The following table gives calculated values of Young's modulus and linear thermal expansion coefficient at 300 K for 16 crystals that contain hafnium. The calculations were carried out in Quantum ESPRESSO 7.5 at the PBEsol level.

\begin{tabular}{lrrr}
\hline
crystal & structure & Young's modulus (GPa) & linear thermal expansion at 300 K (×10⁻⁶/K) \\
\hline
HfAlAu2 & Heusler & 72.4 & 11.46 \\
HfInAu2 & Heusler & 85.5 & 12.52 \\
HfSe2 & P2\_1/c & 88.1 & 7.88 \\
HfInPd2 & Heusler & 112.7 & 11.79 \\
ZrHfGe2 & P4/mmm & 134.6 & 8.09 \\
HfAlCu2 & Heusler & 148.2 & 10.84 \\
HfAlPd2 & P6\_3/mmc & 162.6 & 8.99 \\
HfAl3 & Cu3Au type & 170.7 & 11.37 \\
HfAl3 & I4/mmm & 212.8 & 10.11 \\
HfAlB4 & Pmmm & 363.4 & 7.55 \\
Hf3TiN4 & P4/mmm & 433.0 & 6.42 \\
ScHfN2 & P4/mmm & 458.3 & 6.13 \\
YHf2B6 & R-3m & 510.3 & 5.14 \\
ScHfB4 & Pmmm & 525.6 & 5.08 \\
ZrHf2B6 & R-3m & 565.2 & 4.68 \\
Hf2TiB6 & R-3m & 576.5 & 4.73 \\
\hline
\end{tabular}

Of all the crystals listed, Hf2TiB6 shows the highest Young's modulus (576.5 GPa) and HfAlAu2 the lowest (72.4 GPa). On the whole, the Young's modulus is lower where the linear thermal expansion coefficient at 300 K is larger, even if not every pair of crystals follows this pattern.

Not all crystals follow the trend, as HfAl3 (Cu3Au type) and HfSe2 show. The linear thermal expansion coefficient at 300 K is larger for HfAl3 (Cu3Au type) (11.37 ×10⁻⁶/K versus 7.88 ×10⁻⁶/K), but the Young's modulus of HfAl3 (Cu3Au type), 170.7 GPa, is higher than that of HfSe2, 88.1 GPa. The 5 crystals that contain boron have a mean Young's modulus of 508.2 GPa, while the remaining crystals average 189.0 GPa.